## Table of distance to the site's neighbours and change in volume per atom for point defects in crystals that contain nitrogen

The table below lists the distance to the site's neighbours and change in volume per atom of 10 point defects in crystals that contain nitrogen, calculated with PET-OMat-S in UPET 0.3.1.

```
crystal	crystal structure	defect	mean distance to neighbours (Å)	change in volume (%)
Si5GeN8	Pm	B-doped, cell of 28 atoms	1.6174	-2.4
AlGa3In2N6	P3m1	Ti-doped, cell of 48 atoms	1.9875	0.8
ScAl5N6	R3	Sn-doped, cell of 48 atoms	2.0740	0.3
Al2Ga3InN6	P3m1	16.7% C	2.1187	1.1
Zr5HfN6	P-6m2	5.56% C	2.2950	0.4
Al3AsN2	I-4m2	20% Se, −0.75% biaxial strain in the (001) plane	2.4141	-0.5
NbN	NiAs type	Bi-doped, cell of 36 atoms	2.4150	2.3
TaNbN2	P-6m2	Bi-doped, cell of 36 atoms	2.4164	2.5
WMoN2	P3m1	P-doped, cell of 36 atoms	2.4206	1.9
Sc3ZrN4	Pm-3m	P-doped, cell of 32 atoms	2.4270	3.5
```

In terms of change in volume per atom, P-doped Sc3ZrN4 comes out on top with 3.5 %, and B-doped Si5GeN8 at the bottom with -2.4 %. Distance to the site's neighbours and change in volume per atom follow each other loosely: the crystals with a larger distance to the site's neighbours are mostly those with a larger change in volume per atom. Exceptions exist, such as Al3AsN2 with 20% Se compared with Ti-doped AlGa3In2N6. The distance to the site's neighbours of Al3AsN2 with 20% Se (2.4141 Å) is larger than that of Ti-doped AlGa3In2N6 (1.9875 Å), but its change in volume per atom (-0.5 %) is smaller than 0.8 %. Although the distance to the site's neighbours is nearly equal for Al3AsN2 with 20% Se (2.4141 Å) and Bi-doped TaNbN2 (2.4164 Å), their change in volume per atom differs clearly: -0.5 % against 2.5 %.